Using Quantum ESPRESSO at the PBEsol level, the substitution energy, gap between filled and empty levels and maximum atomic spin moment were obtained for 14 nitrogen-doped crystals. They are listed below.

| crystal | crystal structure | defect | substitution energy (eV) | gap between filled and empty levels (eV) | max. spin moment of an atom (μB) |
|---|---|---|---|---|---|
| GeO2 | P4_12_12 | N-doped, cell of 24 atoms | 4.651 | 1.060 | 0.605 |
| SrLaAlO4 | I4mm | N-doped, cell of 35 atoms | 5.600 | 0.000 | 0.563 |
| SrHfO3 | I4/mcm | N-doped, cell of 30 atoms | 5.565 | 0.000 | 0.557 |
| Ta2O5 | C2/m | N-doped, cell of 28 atoms | 4.909 | 1.000 | 0.552 |
| Si3GeO8 | Cmmm | N-doped, cell of 24 atoms | 4.568 | 0.451 | 0.544 |
| BaSrTi2O6 | I4mm | N-doped, cell of 30 atoms | 5.165 | 0.000 | 0.517 |
| MgTiO3 | C2/m | N-doped, cell of 30 atoms | 5.456 | 0.723 | 0.512 |
| LiAlO2 | R-3m | N-doped, −0.75% biaxial strain in the (0001) plane, cell of 28 atoms | 5.921 | 0.462 | 0.507 |
| ZrTiO4 | C2/m | N-doped, cell of 36 atoms | 5.210 | 0.664 | 0.504 |
| ZrSi3O8 | C2 | N-doped, cell of 24 atoms | 5.212 | 0.651 | 0.504 |
| SnSiO4 | P2_1 | N-doped, cell of 24 atoms | 5.228 | 0.851 | 0.502 |
| SiBi12O20 | I23 | N-doped, cell of 33 atoms | 4.654 | 0.000 | 0.472 |
| LiBO2 | P2_1/c | N-doped, cell of 32 atoms | 5.328 | 1.292 | 0.408 |
| LiO | P-62m | N-doped, cell of 36 atoms | 3.267 | 0.000 | 0.300 |

No consistent trend connects the gap between filled and empty levels with the substitution energy in the table.

All defects are taken as neutral, with energies referred to the pure elements for the atoms exchanged.